### Data on crystals that contain tungsten: volume per atom, bulk modulus, density and maximum zone-centre phonon frequency without LO shift

For each of 11 crystals that contain tungsten, the table gives the volume per atom, bulk modulus, density and maximum zone-centre phonon frequency without LO shift as calculated with PET-OMat-S in UPET.

```
crystal     structure  volume per atom (Å³)  bulk modulus (GPa)  density (g/cm³)  max. phonon at Γ, no LO shift (cm⁻¹)
NbWAs2P2           Cm                16.884               140.8              8.0                                357.04
Cr5W3            Cmm2                13.531               238.7             12.4                                301.94
Pd5Pt3W4           C2                15.274               240.9             16.8                                212.66
Hf3Al2W3C4       P3m1                13.570               198.0             12.1                                613.14
HfW2N3           P2/m                10.737               276.4             15.2                                619.97
NbW6             C2/m                16.421               276.1             17.3                                242.55
WSi2           P6_222                13.621               214.4              9.8                                415.04
ZrW2Mo           P2/m                17.182               211.9             13.4                                250.67
Ta2Nb2WSi5       R-3m                16.926               152.3              8.6                                382.16
TaCo4W          F-43m                12.302               232.0             13.5                                376.25
TaW2Mo2          C2/m                16.363               257.2             15.0                                229.25
```

- At 276.4 GPa, the bulk modulus of HfW2N3 is the highest in the table. The bulk modulus of NbWAs2P2, at 140.8 GPa, is the lowest.
- On the whole, a higher bulk modulus goes with a higher density.
- Cr5W3 is an exception: its bulk modulus is higher than that of ZrW2Mo (238.7 GPa against 211.9 GPa), yet its density is lower (12.4 g/cm³ against 13.4 g/cm³).
- Of the crystals listed, 3 contain niobium. Their mean bulk modulus is 189.7 GPa, compared with 233.7 GPa for the others.